This table contains 9 crystals that contain tantalum together with their density of states near the Fermi level, volume per atom, formation energy and density, each calculated with r2SCAN as implemented in the unnamed code.

| crystal | structure | DOS within 0.2 eV of the Fermi level (states/eV per atom) | volume per atom (Å³) | formation energy (eV/atom) | density (g/cm³) |
|---|---|---|---|---|---|
| Ta2W3 | R-3m | 0.393 | 16.6 | -0.1174 | 18.26 |
| TaRh6Mo | P-6m2 | 0.698 | 14.2 | -0.4460 | 13.06 |
| Ta3AlC | Pm-3m | 1.270 | 15.6 | -0.1608 | 12.42 |
| HfTaMoC3 | Imm2 | 0.374 | 11.2 | -0.6108 | 12.09 |
| Ta3P2C | R32 | 0.634 | 14.4 | -0.5868 | 11.82 |
| TiTa2C3 | P-3m1 | 0.306 | 10.8 | -0.8832 | 11.42 |
| TiTaNbRu3 | P4mm | 0.728 | 15.4 | -0.4956 | 11.27 |
| TaVN2 | Cm | 0.399 | 11.8 | -0.9190 | 9.17 |
| TaCrAlC | P6_3mc | 0.493 | 12.7 | -0.2942 | 8.90 |

With 16.6 Å³, the volume per atom of Ta2W3 is the largest in the set. With 10.8 Å³, that of TiTa2C3 is the smallest. In general, the formation energy is higher where the volume per atom is larger. An exception is Ta3P2C: its volume per atom is larger than that of TaCrAlC (14.4 Å³ against 12.7 Å³), yet its formation energy is lower (-0.5868 eV/atom against -0.2942 eV/atom).